Computed Poisson's ratio and elastic constant C44 for a set of crystals that contain titanium

Calculations with PET-OMat-S, carried out in UPET, gave the Poisson's ratio and elastic constant C44 of 8 crystals that contain titanium shown in the table.

| crystal | structure | Poisson's ratio | C44 (GPa) |
|---|---|---|---|
| TiTaW2 | P4/mmm | 0.41 | 35.53 |
| Ti2NiW | P4/mmm | 0.36 | 50.20 |
| TiCoPd3Si10 | R3m | 0.35 | 40.01 |
| Ti2Pt2SiGe | P-4m2 | 0.32 | 83.18 |
| Ti2MnFe | P4/mmm | 0.31 | 57.21 |
| MgTiO3 | R3c | 0.29 | 60.94 |
| TiNiSi | half-Heusler | 0.23 | 91.76 |
| Ti2V2Si4As3P | I4mm | 0.22 | 86.97 |

Crystals with a higher Poisson's ratio generally had a lower elastic constant C44, although the trend was not strict. Compared with TiCoPd3Si10, Ti2NiW had a higher Poisson's ratio (0.36 against 0.35) but a higher elastic constant C44 (50.20 GPa against 40.01 GPa), contrary to the trend. Among these crystals, the Poisson's ratio reached its maximum of 0.41 for TiTaW2 and its minimum of 0.22 for Ti2V2Si4As3P. Averaged over the 4 crystals that contain silicon, the Poisson's ratio was 0.28, whereas the average over the rest was 0.34. Calculations of this kind do not show whether all of these crystals can be made, and some of them exist only on paper.